The data cover 10 crystals of space group Fm-3m. For each one the table gives the density and band gap. We calculated them with PBEsol, using VASP 6.6.1. Expect the PBEsol band gaps to be smaller than measured values in most cases.

| crystal | density (g/cm³) | band gap (eV) |
|---|---|---|
| Cs2KScCl6 | 2.952 | 4.1 |
| Na2ScAgF6 | 3.215 | 1.8 |
| Cs2LaAgCl6 | 3.807 | 3.6 |
| Mg2ZrTiO6 | 3.860 | 1.1 |
| Ca2TiSnO6 | 4.669 | 3.2 |
| HgGeH6 | 4.874 | 0.0 |
| LaGdB12 | 5.090 | 0.0 |
| Li3Pb | 5.247 | 0.0 |
| CaWPb2O6 | 8.615 | 2.3 |
| HfVIr6 | 19.957 | 0.0 |

HfVIr6 has the highest density in the table, 19.957 g/cm³. Cs2KScCl6 has the lowest density, 2.952 g/cm³. In most cases, the band gap is smaller where the density is higher. This is a tendency, not a rule.

Compare CaWPb2O6 and HgGeH6. CaWPb2O6 has the higher density, 8.615 g/cm³ against 4.874 g/cm³. But its band gap is larger, 2.3 eV against 0.0 eV. Cs2LaAgCl6 and Mg2ZrTiO6 have nearly the same density (3.807 g/cm³ and 3.860 g/cm³). Their band gap differs clearly: 3.6 eV against 1.1 eV.